We report the effective hole mass and band gap of 10 crystals of space group P-1, calculated at the r2SCAN level with VASP 6.6.1. Structural relaxation was done separately, with PBEsol. We list the mean atomic mass for reference. It follows from the formula.

```
crystal,hole mass (mₑ),band gap (eV),mean atomic mass (u)
Hf2SiGeO8,2.0,3.5,49
CsSb2Se4,0.6,1.0,99
ZnCuH4S2O10,3.7,1.3,20
HfSi2GeO8,1.6,3.5,36
ZnH2SO5,1.9,5.2,20
VCdBiO6,1.5,1.2,52
LaB2ClO4,2.4,5.3,32
PdPtSe2S2,0.7,0.6,87
NaV4SbO12,3.8,1.5,30
Ca2MgP2H4O10,3.0,6.4,17
```

Ca2MgP2H4O10 shows the largest band gap in the table, at 6.4 eV, while PdPtSe2S2 shows the smallest, at 0.6 eV. Crystals with a larger band gap tend to have a lower mean atomic mass. For Hf2SiGeO8 and ZnCuH4S2O10 the pattern is reversed: Hf2SiGeO8 leads in band gap (3.5 eV against 1.3 eV), yet its mean atomic mass is higher (49 u against 20 u). The 3 crystals that contain hydrogen have a mean band gap of 4.3 eV, compared with 2.4 eV for the rest.